## Maximum gap near the Fermi level, change in volume per atom and distance to the site's neighbours for mercury-doped crystals

We start from a table of 13 mercury-doped crystals. For each one it gives the maximum gap near the Fermi level, change in volume per atom and distance to the site's neighbours, as calculated with r2SCAN in VASP.

| crystal | crystal structure | defect | max. gap near the Fermi level (eV) | change in volume (%) | mean distance to neighbours (Å) |
|---|---|---|---|---|---|
| AlGaInAs3 | P3m1 | Hg-doped, cell of 24 atoms | 0.56 | 1.612 | 2.63 |
| CdAg2SnSeS3 | Cm | Hg-doped, cell of 32 atoms | 0.27 | 1.466 | 2.62 |
| Al6SbAs5 | P3m1 | Hg-doped, cell of 48 atoms | 1.08 | 0.673 | 2.62 |
| AlGaIn2P4 | P-4m2 | Hg-doped, cell of 32 atoms | 1.47 | 1.251 | 2.54 |
| GaAlP2 | P-4m2 | Hg-doped, cell of 32 atoms | 1.77 | 1.239 | 2.52 |
| Al5B2P7 | Imm2 | Hg-doped, cell of 28 atoms | 0.67 | 0.860 | 2.50 |
| BP | wurtzite | Hg-doped, cell of 72 atoms | 0.77 | 2.493 | 2.32 |
| CsCdF3 | cubic perovskite | Hg-doped, cell of 35 atoms | 3.31 | 1.029 | 2.31 |
| AlGaIn2N4 | I-4 | Hg-doped, cell of 32 atoms | 0.82 | 2.669 | 2.25 |
| Al2GaInN4 | I-4 | Hg-doped, cell of 32 atoms | 1.12 | 3.248 | 2.22 |
| AlCuO2 | R-3m | Hg-doped, cell of 28 atoms | 0.85 | 3.127 | 2.21 |
| SrLaAlO4 | I4mm | Hg-doped, cell of 35 atoms | 2.59 | 4.896 | 2.19 |
| Li2ZrTeO6 | R3 | Hg-doped, cell of 40 atoms | 3.22 | 4.428 | 2.18 |

Looking down the change in volume per atom column, the largest value belongs to Hg-doped SrLaAlO4 (4.896 %) and the smallest to Hg-doped Al6SbAs5 (0.673 %). If we order the crystals by distance to the site's neighbours, the change in volume per atom mostly falls along the list.

Check Hg-doped AlGaInAs3 and Hg-doped Al5B2P7 for yourself. Hg-doped AlGaInAs3 has the larger distance to the site's neighbours (2.63 Å, against 2.50 Å for Hg-doped Al5B2P7), yet its change in volume per atom (1.612 %) is larger than that of Hg-doped Al5B2P7 (0.860 %). The 3 crystals that contain oxygen have a mean change in volume per atom of 4.150 %. The others have a mean of 1.654 %.